# Crystals of space group I-4m2, with calculated elastic constant C44, elastic constant C33, band gap and minimum optical phonon frequency

Here you will find 8 crystals of space group I-4m2, each with its elastic constant C44, elastic constant C33, band gap and minimum optical phonon frequency. None of these values are measured. They come from LDA calculations run in CP2K 2026.2.

```
crystal	C44 (GPa)	C33 (GPa)	band gap (eV)	min. optical phonon at Γ (cm⁻¹)
GaIn2Sb2P	37	83.6	0.000	44.01
Al2GaSb3	41	87.1	0.780	56.66
Ge5Pb	48	101.3	0.000	47.38
Ge4Sn	54	109.0	0.000	49.74
Al3As2P	58	118.9	1.429	92.37
Si2Ge3Sn	62	126.8	0.227	66.64
Si5Sn	66	141.0	0.263	88.26
B3PN2	308	590.1	1.248	361.05
```

B3PN2 has the highest elastic constant C44 in the table, at 308 GPa. The lowest elastic constant C44 belongs to GaIn2Sb2P, at 37 GPa. The order by elastic constant C44 and the order by elastic constant C33 are identical for every crystal in the table. The mean elastic constant C44 is 134 GPa among the 3 crystals that contain phosphorus and 54 GPa among the others.